Formation energy and volume per atom across crystals of space group Pmm2, computed values

The table below lists the formation energy and volume per atom of 11 crystals of space group Pmm2, all calculated with PBE+D3(BJ) in GPAW.

| crystal | formation energy (eV/atom) | volume per atom (Å³) |
|---|---|---|
| ZrTiBr2N2 | -1.616 | 19.669 |
| ZrTiI2N2 | -1.450 | 22.109 |
| NbMo3S8 | -1.054 | 17.487 |
| NbWMo2S8 | -1.042 | 17.529 |
| NbWSe2S2 | -0.880 | 19.163 |
| HfWMo2Se8 | -0.710 | 20.598 |
| Mo3SnSe4S4 | -0.550 | 19.887 |
| NbMoSn2S8 | -0.540 | 20.349 |
| TiW3Te4Se4 | -0.412 | 22.295 |
| AlAuTeSe | -0.212 | 23.761 |
| GaInBiAs | -0.033 | 30.138 |

The volume per atom and the formation energy broadly move together here. Where the volume per atom is larger, the formation energy is mostly higher too. The tendency does not hold for ZrTiI2N2 and NbWSe2S2. The volume per atom of ZrTiI2N2 is larger, 22.109 Å³ compared with 19.163 Å³, but its formation energy, -1.450 eV/atom, is lower than that of NbWSe2S2, -0.880 eV/atom. Another exception appears when ZrTiBr2N2 is compared with NbMo3S8. Although ZrTiBr2N2 has the larger volume per atom of the two (19.669 Å³ versus 17.487 Å³), its formation energy of -1.616 eV/atom is lower than the value of -1.054 eV/atom found for NbMo3S8.